Each row of the table belongs to one of 14 crystals that contain oxygen and shows its band gap and effective hole mass, as VASP calculates them with PBE+U.

| crystal | band gap (eV) | hole mass (mₑ) |
|---|---|---|
| Zr2TiSiO8 (I-4m2) | 3.723 | 4.12 |
| ZrHf3O8 (Pm-3m) | 3.426 | 0.72 |
| Mg2SiSnO6 (R3) | 3.397 | 2.12 |
| BaHfAl2O6 (R32) | 3.164 | 1.11 |
| BaZrAl2O6 (R32) | 3.049 | 1.08 |
| CrGaO3 (R3c) | 2.523 | 2.17 |
| Ba3Ti2SnO9 (P4/mmm) | 1.996 | 1.17 |
| TiSiO4 (Pmn2_1) | 1.904 | 1.72 |
| TiSi2SnO8 (Pm) | 1.842 | 1.61 |
| Cu4SO (P-43m) | 1.435 | 0.62 |
| LuBi2ClO4 (P4/mmm) | 1.238 | 0.88 |
| Cu2O (Pn-3m) | 0.793 | 0.67 |
| Cu2Ag2SO (Cmm2) | 0.758 | 0.44 |
| CuAg3SO (R3m) | 0.709 | 0.48 |

The band gap ranges from 0.709 eV for CuAg3SO to 3.723 eV for Zr2TiSiO8. Crystals with a larger band gap mostly have a larger effective hole mass as well. The tendency does not hold for ZrHf3O8 and TiSiO4. Although ZrHf3O8 has a larger band gap (3.426 eV against 1.904 eV), its effective hole mass is smaller than that of TiSiO4 (0.72 mₑ against 1.72 mₑ). Compare BaZrAl2O6 with TiSi2SnO8 as well. Here the larger band gap belongs to BaZrAl2O6 (3.049 eV, while TiSi2SnO8 has 1.842 eV), and still BaZrAl2O6 shows a smaller effective hole mass, namely 1.08 mₑ against 1.61 mₑ. On average, the band gap is 0.924 eV for the 4 crystals that contain copper and 2.626 eV for the rest.